**Computed surface energy and mean nearest-neighbour distance of films that contain oxygen**

Each row is one of 13 films that contain oxygen. The columns hold surface energy and mean nearest-neighbour distance. The values come from MACE-MPA-0 calculations run in MACE 0.3.16.

```
crystal,crystal structure,film,surface energy (J/m²),mean nearest-neighbour distance (Å)
ZrHfO4(100),Pmmn,7.2 Å,0.9,2.036
ZrO2(100),P4_2/nmc,7.2 Å,0.8,2.045
LaAlO3(11-20),R-3c,5.4 Å,1.0,1.954
CdO(110),zinc blende,5.4 Å,0.7,2.155
IrWO4(010),Cmmm,6.8 Å,0.8,2.023
Li2CuO2(010),Immm,5.5 Å,0.7,1.935
SrAs2O6(11-20),P-31m,9.8 Å,0.8,1.889
VO2(100),rutile,4.6 Å,0.8,1.843
LaZnPO(100),P4/nmm,6.0 Å,0.9,2.332
IrO2(100),rutile,11.2 Å,1.8,1.972
ZrHf3O8(100),Cmmm,3.4 Å,1.6,2.048
CaO(001),rock salt,4.8 Å,0.6,2.304
TeO2(100),P2_12_12_1,10.7 Å,0.5,1.901
```

The surface energy ranges from 0.5 J/m² for TeO2(100) to 1.8 J/m² for IrO2(100). The surface energies and the mean nearest-neighbour distances in this table are not clearly related.